The table lists the outward shift of the neighbours and defect formation energy of 9 point defects in crystals that contain titanium, calculated with PET-OMAD-S in UPET.

```
crystal    crystal structure                                                      defect  mean outward shift of neighbours (Å)  defect formation energy (eV)
HfTi4N4                 I4/m                         Ti-on-Hf antisite, cell of 36 atoms                                −0.055                          −0.2
HfTi2NbN4               C2/m                         Ti-on-Nb antisite, cell of 32 atoms                                −0.051                          −1.4
TiTaNbAl9               Fmm2  Al vacancy (next to 8 Al, 2 Ta and 2 Ti), cell of 35 atoms                                −0.042                           2.3
HfTiN2                P4/mmm                         Ti-on-Hf antisite, cell of 32 atoms                                −0.024                           0.0
HfTiSi4                 F222                 Si vacancy (14-fold site), cell of 35 atoms                                −0.014                           2.2
Ti3Au                  Pm-3n                                Au vacancy, cell of 31 atoms                                 0.003                           4.1
TiNbRu2               P4/mmm                                Ti vacancy, cell of 31 atoms                                 0.036                           2.5
TiPt                    Pmma                         Ti-on-Pt antisite, cell of 32 atoms                                 0.047                           0.0
HfTiCN                   R3m                                Hf vacancy, cell of 27 atoms                                 0.075                           5.8
```

Highest value of defect formation energy: the Hf vacancy in HfTiCN, 5.8 eV. Lowest value: the Ti-on-Nb antisite in HfTi2NbN4, −1.4 eV. In most cases, a crystal whose defect formation energy is higher also has a larger outward shift of the neighbours. An exception: the Al vacancy in TiTaNbAl9, with a higher defect formation energy than the Ti-on-Pt antisite in TiPt (2.3 eV against 0.0 eV), has an outward shift of the neighbours of −0.042 Å, which is smaller than the 0.047 Å of the Ti-on-Pt antisite in TiPt.